Calculated values of mean nearest-neighbour distance, work function and surface energy for 8 films that contain aluminium are given below. All runs used PBE in the unnamed code.

```
crystal           crystal structure    film  mean nearest-neighbour distance (Å)  work function (eV)  surface energy (J/m²)
Al3Ga2(010)                    C2/m   7.4 Å                                 2.80                 4.0                   0.71
TiAl4(11-20)                   R-3m   7.3 Å                                 2.75                 3.8                   1.17
Al3Cu4AgPt2(010)                 Cm   6.3 Å                                 2.51                 4.5                   1.19
Al4CuRu(100)                 P4/nmm   4.1 Å                                 2.44                 4.4                   1.31
AlCu(100)                      C2/m   6.0 Å                                 2.44                 4.2                   1.38
HfAl(11-20)                 WC type   6.1 Å                                 2.84                 3.3                   1.40
Al2Cu2Pt(001)                  C2/m   4.5 Å                                 2.51                 4.1                   1.50
Al6CoNi3Ru2(010)               Cmmm  18.7 Å                                 2.49                 4.8                   1.79
```

A larger mean nearest-neighbour distance tended to go with a smaller work function in this table. Against this tendency, the work function of Al3Cu4AgPt2(010) (4.5 eV) was larger than that of AlCu(100) (4.2 eV), even though Al3Cu4AgPt2(010) had the larger mean nearest-neighbour distance (2.51 Å against 2.44 Å).